VASP 6.6.1 was used with HSE06 to calculate band gaps. The calculations cover 12 crystals that contain aluminium. The table below gives the results. The calculations start from structures that had already been relaxed with PBE. The column for mean atomic mass does not come from the calculations. It is derived from the formula of each crystal.

<table>
<tr><th>crystal</th><th>structure</th><th>band gap (eV)</th><th>mean atomic mass (u)</th></tr>
<tr><td>AlB3N4</td><td>P3m1</td><td>4.9</td><td>14</td></tr>
<tr><td>ScAlBN3</td><td>P3m1</td><td>3.4</td><td>21</td></tr>
<tr><td>ScAlO3</td><td>R-3c</td><td>5.7</td><td>24</td></tr>
<tr><td>ScAl2GaN4</td><td>Pm</td><td>4.4</td><td>28</td></tr>
<tr><td>Sc2AlGaN4</td><td>P4/mmm</td><td>1.3</td><td>30</td></tr>
<tr><td>AlCuS2</td><td>I-42d</td><td>3.0</td><td>39</td></tr>
<tr><td>LaAlO3</td><td>I4/mcm</td><td>5.0</td><td>43</td></tr>
<tr><td>Al3As2P</td><td>Imm2</td><td>2.2</td><td>44</td></tr>
<tr><td>Al2Ga2AsP3</td><td>Amm2</td><td>2.1</td><td>45</td></tr>
<tr><td>Al5As4P</td><td>R3m</td><td>2.1</td><td>47</td></tr>
<tr><td>Ti4AlCuSe8</td><td>F-43m</td><td>0.0</td><td>65</td></tr>
<tr><td>TaAlFe2</td><td>Heusler</td><td>1.8</td><td>80</td></tr>
</table>

The band gap is largest for ScAlO3 (5.7 eV) and smallest for Ti4AlCuSe8 (0.0 eV). In this table, a higher mean atomic mass tends to go with a smaller band gap. The tendency has exceptions. LaAlO3 and ScAlBN3 are an example of an exception. Although the mean atomic mass of LaAlO3 is higher, at 43 u against 21 u, its band gap is larger, at 5.0 eV against 3.4 eV. The comparison of Al3As2P with Sc2AlGaN4 gives another exception. Al3As2P reaches the higher mean atomic mass of the two, with 44 u for Al3As2P and 30 u for Sc2AlGaN4. For band gap, the value of Al3As2P is larger, with 2.2 eV for Al3As2P and 1.3 eV for Sc2AlGaN4.

Calculations of this kind do not establish that a crystal can be made. Some of the crystals here exist only on paper.